Computed change in volume per atom and distance to the site's neighbours in point defects in crystals that contain silicon

The change in volume per atom and distance to the site's neighbours shown below were computed for 10 point defects in crystals that contain silicon using PET-MAD-S 1.6 in UPET.

| crystal | crystal structure | defect | change in volume (%) | mean distance to neighbours (Å) |
|---|---|---|---|---|
| HfTi3Si8 | Amm2 | 6.25% In | 2.56 | 2.8670 |
| Ti3VSi4 | Pmmm | Ta-doped, cell of 32 atoms | 0.48 | 2.7584 |
| Si13C3 | Pm | 3.85% Sb | 4.81 | 2.4907 |
| SiC | R-3m | P-doped, cell of 28 atoms | -1.09 | 1.8474 |
| SiGe3 | P3m1 | Sn-doped, cell of 36 atoms | 1.50 | 2.5762 |
| SiGe5 | Cm | P-doped, +1.5% biaxial strain in the (11-20) plane, cell of 24 atoms | 0.10 | 2.4844 |
| MoSi | P2_13 | 6.25% Bi | 2.84 | 2.8953 |
| Si4SnC5 | R3m | N-doped, cell of 40 atoms | -0.22 | 1.9405 |
| Si7Sn | P-43m | Ga-doped, cell of 32 atoms | 0.56 | 2.4246 |
| MoSi2 | P6_222 | Ga-doped, cell of 27 atoms | 0.73 | 2.6416 |

- The distance to the site's neighbours ranges from 1.8474 Å for P-doped SiC to 2.8953 Å for MoSi with 6.25% Bi.
- Crystals with a larger distance to the site's neighbours tend to have a larger change in volume per atom as well.
- Among the departures from this tendency is Ta-doped Ti3VSi4. Its distance to the site's neighbours of 2.7584 Å exceeds the 2.4907 Å of Si13C3 with 3.85% Sb, whereas its change in volume per atom (0.48 %) is smaller than the 4.81 % found for Si13C3 with 3.85% Sb.
- If we separate the 3 crystals that contain carbon from the rest, their mean distance to the site's neighbours is 2.0929 Å, against 2.6639 Å for the others.
- With distances to the site's neighbours of 2.4907 Å and 2.4844 Å, Si13C3 with 3.85% Sb and P-doped SiGe5 are almost alike in this respect, but their changes in volume per atom, 4.81 % and 0.10 %, are clearly apart.